## Mean nearest-neighbour distance, minimum direct gap and density, crystals of space group Cmc2_1 that contain oxygen

Calculated mean nearest-neighbour distance, minimum direct gap and density for 15 crystals of space group Cmc2_1 that contain oxygen. Method PBE, program Quantum ESPRESSO 7.5. The mean atomic mass column comes from the formula, not from the calculations.

| crystal | mean nearest-neighbour distance (Å) | minimum direct gap (eV) | mean atomic mass (u) | density (g/cm³) |
|---|---|---|---|---|
| Si2N2O | 1.677 | 4.87 | 20.0 | 2.7 |
| Rb2PbO3 | 2.372 | 1.31 | 71.0 | 5.5 |
| SiAs2O5 | 1.744 | 3.12 | 32.2 | 3.8 |
| TaAlO4 | 1.852 | 3.38 | 45.3 | 6.1 |
| LaTaO4 | 2.039 | 3.62 | 64.0 | 7.6 |
| SiSb2O5 | 1.839 | 2.66 | 44.0 | 5.2 |
| Ti2N2O | 1.857 | 2.17 | 27.9 | 2.8 |
| Sc2ZrSiO7 | 1.894 | 2.33 | 29.2 | 4.2 |
| Sc2ZrHfO7 | 2.030 | 3.11 | 42.9 | 5.4 |
| K2PbO3 | 2.319 | 1.32 | 55.6 | 4.8 |
| Cs2PbO3 | 2.433 | 1.48 | 86.8 | 6.1 |
| Ti3N2O3 | 1.932 | 1.88 | 27.5 | 3.9 |
| Bi2SiO5 | 1.916 | 2.72 | 65.8 | 7.5 |
| Si2As2O | 1.956 | 1.43 | 44.4 | 3.5 |
| Sc2ZrGeO7 | 1.953 | 1.88 | 33.3 | 4.5 |

Range of density: from 2.7 g/cm³ for Si2N2O to 7.6 g/cm³ for LaTaO4. In most rows a higher density goes with a higher mean atomic mass. Sc2ZrSiO7 and Si2As2O go against the trend. Density: 4.2 g/cm³ and 3.5 g/cm³. Mean atomic mass: 29.2 u and 44.4 u, so the mean atomic mass of Sc2ZrSiO7 is lower. The volume per atom of Si2As2O is 21.00 Å³, that of Sc2ZrSiO7 is 11.52 Å³. This is why Si2As2O ends up less dense than Sc2ZrSiO7 despite its heavier atoms. With PBE, volumes usually come out a little large and densities a little low compared with measurement.